**Defect formation energy and maximum shift of a host atom for a set of point defects in crystals that contain nitrogen**

Here we give the defect formation energy and maximum shift of a host atom of 10 point defects in crystals that contain nitrogen. The values come from MACE-MPA-0 calculations in MACE 0.3.16.

| crystal | crystal structure | defect | defect formation energy (eV) | max. shift of a host atom (Å) |
|---|---|---|---|---|
| ZrTi2N3 | I4/mmm | Zr vacancy, cell of 29 atoms | 3.542 | 0.12 |
| Zr5CN4 | R-3m | N vacancy (site 2 of 2), cell of 29 atoms | 3.025 | 0.07 |
| Si5GeN8 | Pm | N vacancy (site 4 of 8), cell of 27 atoms | 2.849 | 0.15 |
| Ga3In2N5 | R3m | N interstitial, cell of 31 atoms | 2.705 | 0.68 |
| GaInAsN | R3m | As-on-Ga antisite, cell of 28 atoms | 1.490 | 0.08 |
| TaMoN2 | P-3m1 | Mo vacancy, cell of 35 atoms | 0.381 | 0.32 |
| Ga2CdGeN4 | I-4 | Ga-on-Ge antisite, cell of 32 atoms | 0.089 | 0.07 |
| HfN | NiAs type | O interstitial, −3% biaxial strain in the (0001) plane, cell of 37 atoms | -0.072 | 0.25 |
| TiTaN2 | P-3m1 | Ti-on-Ta antisite, cell of 36 atoms | -1.110 | 0.05 |
| ScAlIn4N6 | Cm | Al-on-In antisite (site 3 of 4), cell of 36 atoms | -2.607 | 0.24 |

The Zr vacancy in ZrTi2N3 has the highest defect formation energy in the table, 3.542 eV. The Al-on-In antisite in ScAlIn4N6 has the lowest, -2.607 eV. For these crystals, the defect formation energy and the maximum shift of a host atom do not seem to be related. Each defect is neutral, and its energy is for exchange of atoms with the pure elements.